### Crystals that contain gallium: effective electron mass, volume per atom and effective hole mass

The table lists the effective electron mass, volume per atom and effective hole mass of 12 crystals that contain gallium, calculated with r2SCAN in VASP 6.6.1.

```json
[
  {"crystal": "GaIn2SbP2 (P3m1)", "electron mass (mₑ)": 0.055, "volume per atom (Å³)": 26.72, "hole mass (mₑ)": 0.11},
  {"crystal": "Al3GaIn2Sb2As4 (C2)", "electron mass (mₑ)": 0.070, "volume per atom (Å³)": 26.70, "hole mass (mₑ)": 0.14},
  {"crystal": "GaB2Sb2As (Imm2)", "electron mass (mₑ)": 0.306, "volume per atom (Å³)": 19.59, "hole mass (mₑ)": 0.16},
  {"crystal": "Ga2In2AsP3 (R3m)", "electron mass (mₑ)": 0.078, "volume per atom (Å³)": 23.59, "hole mass (mₑ)": 0.18},
  {"crystal": "GaCuSeS (P-4)", "electron mass (mₑ)": 0.123, "volume per atom (Å³)": 20.17, "hole mass (mₑ)": 0.38},
  {"crystal": "Y5GaN6 (Amm2)", "electron mass (mₑ)": 0.321, "volume per atom (Å³)": 16.22, "hole mass (mₑ)": 0.39},
  {"crystal": "Sc3GaN4 (P2_1/m)", "electron mass (mₑ)": 0.358, "volume per atom (Å³)": 10.98, "hole mass (mₑ)": 0.55},
  {"crystal": "ScGa5N6 (R3)", "electron mass (mₑ)": 0.217, "volume per atom (Å³)": 11.91, "hole mass (mₑ)": 0.57},
  {"crystal": "Ga3TlS4 (I422)", "electron mass (mₑ)": 0.346, "volume per atom (Å³)": 22.69, "hole mass (mₑ)": 0.62},
  {"crystal": "ScAl2GaP4 (Pm)", "electron mass (mₑ)": 0.383, "volume per atom (Å³)": 21.74, "hole mass (mₑ)": 0.77},
  {"crystal": "AlGaB2N4 (P3m1)", "electron mass (mₑ)": 0.473, "volume per atom (Å³)": 8.43, "hole mass (mₑ)": 0.79},
  {"crystal": "YGaIn2N4 (Pm)", "electron mass (mₑ)": 0.140, "volume per atom (Å³)": 15.05, "hole mass (mₑ)": 1.92}
]
```

On the whole, the effective hole mass and the effective electron mass rise together, with a larger effective hole mass mostly matching a larger effective electron mass. A departure from this pattern appears for YGaIn2N4 and Sc3GaN4. The effective hole mass is larger for YGaIn2N4 (1.92 mₑ) than for Sc3GaN4 (0.55 mₑ), yet the effective electron mass is smaller for YGaIn2N4 (0.140 mₑ) than for Sc3GaN4 (0.358 mₑ).